I ran PBE calculations in Quantum ESPRESSO 7.5 for 7 crystals of space group P2_1/c that contain germanium, and the table gives their band gap, lattice parameter c and lattice parameter b.

| crystal | band gap (eV) | c (Å) | b (Å) |
|---|---|---|---|
| NiPdGe2 | 0.00 | 7.05 | 5.605 |
| Pt2SiGe | 0.00 | 5.72 | 6.090 |
| ZrGeO4 | 2.39 | 5.56 | 4.708 |
| HfGeO4 | 2.41 | 5.56 | 4.695 |
| TiGeO4 | 1.50 | 5.42 | 4.549 |
| Ni2SiGe | 0.00 | 5.34 | 5.778 |
| SiGeO4 | 2.69 | 5.17 | 4.372 |

Crystals with a larger band gap mostly have a smaller lattice parameter b. Against this trend, ZrGeO4 has a lattice parameter b of 4.708 Å, which is larger than the 4.549 Å of TiGeO4, although its band gap of 2.39 eV is larger than the 1.50 eV of TiGeO4. The PBE band gaps given here are likely smaller than measured ones, which is the usual pattern.